I have now computed minimum direct gaps for 8 crystals that contain nitrogen with BLYP, running VASP, and the results are collected in the following table. Before these calculations, the structures had been relaxed with PBEsol. The column of mean atomic mass is derived from the formula of each crystal rather than calculated.

| crystal | mean atomic mass (u) | minimum direct gap (eV) |
|---|---|---|
| ScGa2InN4 (P3m1) | 44.41 | 1.25 |
| YAlN2 (R-3m) | 35.98 | 2.27 |
| Sc2GaN3 (I4/mmm) | 33.61 | 0.56 |
| GaAlN2 (P4/mmm) | 31.18 | 2.25 |
| ZrSi2N4 (R3m) | 29.06 | 2.29 |
| Al2GaN3 (Imm2) | 27.62 | 3.43 |
| ScAlN2 (R3m) | 24.99 | 3.29 |
| AlBN2 (P3m1) | 16.45 | 5.25 |

As far as I can see, the minimum direct gap tends to run against the mean atomic mass: where the mean atomic mass is higher, the minimum direct gap is usually smaller. I note an exception in ScGa2InN4 compared with Sc2GaN3: its mean atomic mass is higher (44.41 u versus 33.61 u), while its minimum direct gap is larger (1.25 eV versus 0.56 eV).